### Calculated minimum direct gaps of crystals that contain gallium

Below are 10 crystals that contain gallium. Their minimum direct gaps come from calculations with SCAN in GPAW 26.7.0. The relaxation of the structures was done beforehand, with PBEsol. The column with the mean atomic mass needs no calculation. The formula is enough to find it.

```
crystal,mean atomic mass (u),minimum direct gap (eV)
AlGaB2N4 (P-42m),21.8,3.887
GaPO4 (I-4),27.4,5.687
AlGaB2P4 (P-42m),30.3,1.014
GaAlN2 (P3m1),31.2,3.473
ScGaO3 (R3c),32.5,4.551
GaInCu2O4 (P-3m1),47.0,1.456
AlGaB2As4 (P-42m),52.3,0.952
AlGa3As2P2 (P3m1),56.0,1.384
GaIn2P3 (I-4m2),65.4,1.209
Ga3Fe (P4_2/mnm),66.3,0.915
```

- GaPO4 has the largest minimum direct gap in the table, at 5.687 eV. Ga3Fe has the smallest minimum direct gap, at 0.915 eV.
- Crystals with a higher mean atomic mass mostly have a smaller minimum direct gap. This is a trend, not a strict rule.
- GaInCu2O4 does not fit the trend when compared with AlGaB2P4. It has the higher mean atomic mass of the two (47.0 u and 30.3 u). However, its minimum direct gap is larger (1.456 eV and 1.014 eV).
- Of the crystals in the table, 3 contain oxygen. On average, their minimum direct gap is 3.898 eV. For the remaining ones it is 1.833 eV.